Worked example: density of states near the Fermi level, work function and net spin moment per atom of films with (11-20) faces

Consider 8 films with (11-20) faces. For each of them, density of states near the Fermi level, work function and net spin moment per atom were calculated with PBEsol, using Quantum ESPRESSO 7.5, and the results are collected in the table.

<table>
<tr><th>crystal</th><th>crystal structure</th><th>film</th><th>DOS within 0.2 eV of the Fermi level (states/eV per atom)</th><th>work function (eV)</th><th>net moment per atom (μB)</th></tr>
<tr><td>Ni(11-20)</td><td>hcp</td><td>6.1 Å</td><td>1.794</td><td>4.68</td><td>0.725</td></tr>
<tr><td>CoNi(11-20)</td><td>WC type</td><td>3.7 Å</td><td>1.641</td><td>4.66</td><td>1.329</td></tr>
<tr><td>FeNi(11-20)</td><td>WC type</td><td>8.6 Å</td><td>0.914</td><td>4.40</td><td>1.715</td></tr>
<tr><td>Mn2CoIrGe2(11-20)</td><td>P-6m2</td><td>8.3 Å</td><td>0.746</td><td>4.82</td><td>1.197</td></tr>
<tr><td>MnNiTe2(11-20)</td><td>R-3m</td><td>7.6 Å</td><td>0.718</td><td>4.59</td><td>0.860</td></tr>
<tr><td>Cr3Te2Se(11-20)</td><td>P-6m2</td><td>3.8 Å</td><td>0.479</td><td>4.25</td><td>1.985</td></tr>
<tr><td>Ti3Cr2N5(11-20)</td><td>–</td><td>7 Å, Cr at the surface</td><td>0.465</td><td>4.35</td><td>0.368</td></tr>
<tr><td>Ta3V2N5(11-20)</td><td>–</td><td>7 Å, V at the surface</td><td>0.367</td><td>4.09</td><td>0.332</td></tr>
</table>

If the rows are compared pairwise, the one with the larger work function usually also has the higher density of states near the Fermi level. Compare Mn2CoIrGe2(11-20) with CoNi(11-20). With 4.82 eV against 4.66 eV, Mn2CoIrGe2(11-20) has the larger work function, and still its density of states near the Fermi level is lower: 0.746 states/eV per atom against 1.641 states/eV per atom. If only the 4 crystals that contain nickel are taken, the mean density of states near the Fermi level is 1.267 states/eV per atom. Without them it is 0.514 states/eV per atom.